Minimum direct gap, mean nearest-neighbour distance and density in a set of crystals of space group Pm

For 9 crystals of space group Pm we calculated the minimum direct gap, mean nearest-neighbour distance and density with r2SCAN, using the unnamed code, and the results are collected in the following table. The mean atomic mass simply follows from each formula and does not come from the calculations.

| crystal | minimum direct gap (eV) | mean nearest-neighbour distance (Å) | mean atomic mass (u) | density (g/cm³) |
|---|---|---|---|---|
| SnPb3Te2Se2 | 0.65 | 2.997 | 144.2 | 7.353 |
| Al3Ga2InSb6 | 0.87 | 2.674 | 88.8 | 4.891 |
| Al3Ga2InAs6 | 1.36 | 2.464 | 65.4 | 4.582 |
| Al3Ga2InP6 | 1.85 | 2.375 | 43.4 | 3.393 |
| K2TaNbO6 | 2.82 | 2.093 | 44.8 | 5.792 |
| Ba2SrTi3O9 | 2.99 | 2.059 | 43.3 | 5.686 |
| ScAl2InCd2O8 | 2.20 | 1.982 | 40.5 | 5.589 |
| AlGa6InN8 | 1.91 | 1.940 | 42.0 | 5.952 |
| Al3Ga2InN6 | 2.31 | 1.914 | 34.9 | 5.039 |

- The minimum direct gap spans from 0.65 eV for SnPb3Te2Se2 to 2.99 eV for Ba2SrTi3O9.
- As a rule of thumb for this table, the mean nearest-neighbour distance is smaller in crystals whose minimum direct gap is larger.
- The tendency does not hold everywhere. Compare K2TaNbO6 and AlGa6InN8: the minimum direct gap is 2.82 eV for K2TaNbO6 and 1.91 eV for AlGa6InN8, while the mean nearest-neighbour distance is 2.093 Å for K2TaNbO6 and 1.940 Å for AlGa6InN8, so the mean nearest-neighbour distance of K2TaNbO6 is larger.
- The tendency does not hold for Ba2SrTi3O9 and Al3Ga2InN6 either. The minimum direct gap is larger for Ba2SrTi3O9 (2.99 eV) than for Al3Ga2InN6 (2.31 eV), but the mean nearest-neighbour distance of Ba2SrTi3O9 is larger, 2.059 Å as opposed to 1.914 Å.
- If we split the table, the 3 crystals that contain oxygen come to a mean minimum direct gap of 2.67 eV, compared with 1.49 eV for the others.